## Data set: density of states near the Fermi level and Fermi velocity of crystals that contain sulfur

What follows is a table of density of states near the Fermi level and Fermi velocity for 6 crystals that contain sulfur, computed with FLEUR at the WC level. The crystal structures used here had already been relaxed with PBE+D3(BJ) before these calculations were run. The mean atomic mass listed here follows from the formula and is therefore independent of the calculations.

| crystal | DOS within 0.2 eV of the Fermi level (states/eV per atom) | mean Fermi velocity (×10⁵ m/s) | mean atomic mass (u) |
|---|---|---|---|
| PtTeS (R3m) | 0.6 | 3.35 | 118 |
| ReSeS (R3m) | 0.7 | 3.62 | 99 |
| TaS2 (R3m) | 0.7 | 2.80 | 82 |
| TaS2 (CdI2 type) | 0.5 | 5.57 | 82 |
| NbSeS (R3m) | 0.9 | 2.33 | 68 |
| TiSeS (P3m1) | 0.3 | 3.70 | 53 |

A higher density of states near the Fermi level mostly goes together with a lower Fermi velocity in this set, with some exceptions. Set against PtTeS, ReSeS breaks the pattern: with 0.7 states/eV per atom its density of states near the Fermi level is higher than the 0.6 states/eV per atom of PtTeS, but with 3.62 ×10⁵ m/s its Fermi velocity is higher than the 3.35 ×10⁵ m/s of PtTeS. The density of states near the Fermi level ranges from 0.3 states/eV per atom for TiSeS up to 0.9 states/eV per atom for NbSeS.